Each of the 18 crystals that contain oxygen in this table has its longitudinal speed of sound, minimum optical phonon frequency, shear modulus and maximum zone-centre phonon frequency without LO shift from a PBE calculation run in the unnamed plane-wave code.

```
crystal    structure  longitudinal speed of sound (km/s)  min. optical phonon at Γ (cm⁻¹)  shear modulus (GPa)  max. phonon at Γ, no LO shift (cm⁻¹)
La2FeBiO6        R-3                                4.67                               82                   39                                527.16
ZnCdO2           R3m                                4.79                               63                   26                                510.87
In3O4          Fd-3m                                5.07                               77                   36                                436.26
GaInCu2O4      P-3m1                                5.53                               44                   42                                690.67
LiTaO3           R3c                                5.64                              134                   82                                883.41
Mg2ZnCdO4         Cm                                5.90                               78                   36                                521.26
SiO2          P3_121                                5.91                              113                   42                               1130.67
CaSn2PbO6     P4/mmm                                6.01                             -132                   80                                748.97
Ba2TaAlO6      Fm-3m                                6.19                              131                   93                                750.98
YGaO3            R32                                6.54                              122                   59                                606.14
Li2TaAsO6         R3                                6.97                              178                  113                                832.81
OsO3       ReO3 type                                7.27                              322                  120                                724.25
NbRuO4          Cmmm                                7.31                             -156                   79                                662.21
ScAlGa2O6         R3                                7.83                              171                   88                                656.90
Ti2AlCuO6         R3                                7.83                               72                   75                                691.56
MoTeO6          P4mm                                7.91                             -107                  103                                916.48
Mg2SiGeO6         R3                                8.56                              229                  103                                711.75
Al2O3           R-3c                               10.48                              285                  146                                718.14
```

At the top stands Al2O3, whose longitudinal speed of sound of 10.48 km/s is the highest in the table. At the other end lies La2FeBiO6, at 4.67 km/s. In most rows, longitudinal speed of sound and shear modulus move together: a higher longitudinal speed of sound usually comes with a higher shear modulus. One pair that goes against it is Ti2AlCuO6 and Ba2TaAlO6. Although Ti2AlCuO6 has the higher longitudinal speed of sound, 7.83 km/s compared with 6.19 km/s, its shear modulus of 75 GPa is lower than the 93 GPa of Ba2TaAlO6. A mean longitudinal speed of sound of 8.08 km/s for the 4 crystals that contain aluminium stands against 6.29 km/s for all the others. In the table, negative phonon frequencies stand for imaginary ones. An imaginary frequency means the structure is not stable in this form.